# Elastic constant C44 and elastic constant C11 of crystals of three elements

Table 1 gives calculated values of elastic constant C44 and elastic constant C11 for 15 crystals of three elements. The calculations used LDA and were run in VASP 6.6.1.

| crystal | structure | C44 (GPa) | C11 (GPa) |
|---|---|---|---|
| BiPS4 | I-4 | 12 | 65.00 |
| GaTlSe2 | I4/mcm | 18 | 57.70 |
| Ba2Pt3O8 | R-3m | 21 | 212.15 |
| Y4As2S3 | P-6m2 | 31 | 121.47 |
| HfSiC2 | P3m1 | 46 | 299.12 |
| Ti3NiSi8 | Pm-3m | 50 | 133.02 |
| ScGaN2 | P3m1 | 55 | 274.61 |
| W3MoO12 | P4/mmm | 67 | 659.03 |
| ScNiSb | half-Heusler | 74 | 232.67 |
| TiPtGe | half-Heusler | 87 | 235.45 |
| Mg2VO4 | spinel | 91 | 268.97 |
| ScGaN2 | P4/mmm | 159 | 457.21 |
| Fe2CoNi | P4/mmm | 168 | 421.61 |
| Ti4C3N | Pm-3m | 197 | 624.80 |
| SiPbO3 | cubic perovskite | 219 | 331.97 |

Crystals with a higher elastic constant C11 tend to have a higher elastic constant C44. One exception concerns HfSiC2 and ScNiSb. Of the two, HfSiC2 has the higher elastic constant C11, at 299.12 GPa compared with 232.67 GPa. Its elastic constant C44 of 46 GPa is nevertheless lower than the 74 GPa found for ScNiSb.